### Ionisation energy, minimum direct gap and electron affinity for films that contain lithium

The table below gives calculated ionisation energy, minimum direct gap and electron affinity for 7 films that contain lithium, obtained with WC as implemented in SIESTA. The crystal structures had been relaxed beforehand with PBEsol, not with the method used for these calculations.

\begin{tabular}{lrrrrr}
\hline
crystal & crystal structure & film & ionisation energy (eV) & minimum direct gap (eV) & electron affinity (eV) \\
\hline
LiNbO3(001) & C2/c & 4.9 Å & 6.2 & 2.96 & 3.337 \\
Na3LiAgBr2Cl3(100) & Imm2 & 7.9 Å & 5.3 & 2.74 & 2.734 \\
Li3AgPCl(11-20) & R3m & 14.2 Å & 4.2 & 1.58 & 2.716 \\
LiSiNO(100) & Pca2\_1 & 10.4 Å & 6.0 & 3.70 & 2.434 \\
LiTaO3(11-20) & R3c & 5.1 Å & 6.2 & 3.84 & 2.373 \\
LiIO3(10-10) & P6\_3 & 4.7 Å & 6.3 & 4.22 & 2.188 \\
Li4SiGeO6(010) & Cm & 4.7 Å & 5.8 & 4.16 & 1.712 \\
\hline
\end{tabular}

The values of minimum direct gap span from 1.58 eV (Li3AgPCl(11-20)) up to 4.22 eV (LiIO3(10-10)). As a rule, though not without exception, a larger minimum direct gap is accompanied by a smaller electron affinity in this set. LiNbO3(001) and Li3AgPCl(11-20) go against this tendency. The minimum direct gap of LiNbO3(001) is larger (2.96 eV compared with 1.58 eV), but its electron affinity, at 3.337 eV, is larger than the 2.716 eV of Li3AgPCl(11-20).